Calculated substitution energy and change in volume per atom of vanadium-doped crystals

Listed below are 18 vanadium-doped crystals, each with its substitution energy and change in volume per atom, all calculated with PBEsol as implemented in VASP 6.6.1.

| crystal | crystal structure | defect | substitution energy (eV) | change in volume (%) |
|---|---|---|---|---|
| ZrHfTiN3 | P3m1 | V-doped, +3% biaxial strain in the (0001) plane, cell of 24 atoms | 1.66 | -0.63 |
| HfTi2N3 | I4/mmm | V-doped, cell of 30 atoms | 1.60 | -2.19 |
| Ti3Cu | Cu3Au type | V-doped, cell of 32 atoms | 0.13 | -0.75 |
| ReTeS | F-43m | V-doped, cell of 24 atoms | -1.24 | -0.62 |
| WMo3N4 | P-3m1 | V-doped, cell of 32 atoms | -1.98 | -0.90 |
| TaP | I4_1md | V-doped, cell of 36 atoms | 0.45 | -0.84 |
| HfTiSi2 | R-3m | V-doped, cell of 32 atoms | 0.97 | -0.83 |
| Li4GeO4 | Cmcm | V-doped, cell of 36 atoms | -1.20 | 0.29 |
| Cr3Si | Pm-3n | V-doped, cell of 32 atoms | -0.35 | 0.44 |
| BaTi2PbO6 | I4mm | V-doped, cell of 30 atoms | 2.41 | -0.67 |
| TiTaNb2C2 | P3m1 | V-doped, cell of 24 atoms | 0.41 | -1.35 |
| WMoO6 | Cmcm | V-doped, cell of 32 atoms | 1.62 | -0.78 |
| TiTaC2 | R-3m | V-doped, cell of 28 atoms | 1.23 | -0.74 |
| TaNb2N3 | P-6m2 | V-doped, cell of 24 atoms | 0.23 | -1.61 |
| BaTiO3 | R3m | V-doped, −3% biaxial strain in the (0001) plane, cell of 35 atoms | 2.24 | -0.82 |
| TiTa3C4 | P4/mmm | V-doped, cell of 32 atoms | 1.32 | -0.51 |
| Nb2MoN3 | P-6m2 | V-doped, cell of 24 atoms | 0.04 | -1.68 |
| ZrTaN2 | P-6m2 | V-doped, cell of 36 atoms | 1.44 | -1.43 |

Within this set of crystals, the substitution energy does not appear to depend on the change in volume per atom in any systematic way. At the extremes of the table are V-doped BaTi2PbO6, whose substitution energy of 2.41 eV is the highest substitution energy listed, and V-doped WMo3N4, whose substitution energy of -1.98 eV is the lowest substitution energy. V-doped ZrHfTiN3 and V-doped ReTeS have nearly the same change in volume per atom, -0.63 % and -0.62 %, yet clearly different values of substitution energy, 1.66 eV and -1.24 eV. All defects are taken to be neutral. Their energies are given for atoms exchanged with the pure elements.